The table lists the maximum atomic spin moment and defect formation energy of 7 tin vacancies, calculated with PBE in SIESTA 5.4.2.

\begin{tabular}{lrrrr}
\hline
crystal & crystal structure & defect & max. spin moment of an atom (μB) & defect formation energy (eV) \\
\hline
GeSn3O8 & Pmm2 & Sn vacancy (site 6 of 6), cell of 23 atoms & 0.8 & 10.351 \\
MgCdSn2O6 & Cm & Sn vacancy (site 2 of 2), cell of 29 atoms & 0.8 & 10.039 \\
Zn2SnO4 & spinel & Sn vacancy, cell of 27 atoms & 0.7 & 8.248 \\
Sn3N4 & Fd-3m & Sn vacancy (6-fold site), cell of 27 atoms & 0.5 & 6.930 \\
Si3GeSn2N8 & Pm & Sn vacancy (site 2 of 2), cell of 27 atoms & 0.7 & 6.753 \\
Sn4Se7S & – & Sn vacancy (site 4 of 4), sheet, cell of 35 atoms & 0.6 & 3.866 \\
MnAuSn & half-Heusler & Sn vacancy, cell of 23 atoms & 4.4 & 2.716 \\
\hline
\end{tabular}

Of the crystals listed, the Sn vacancy in GeSn3O8 had the highest defect formation energy (10.351 eV) and the Sn vacancy in MnAuSn the lowest (2.716 eV). No clear relation between the maximum atomic spin moment and the defect formation energy was found in this table. Averaged over the 3 crystals that contain oxygen, the defect formation energy was 9.546 eV. The remaining crystals averaged 5.066 eV.

All defects were neutral. Defect energies were calculated with the pure elements as the source and sink of exchanged atoms.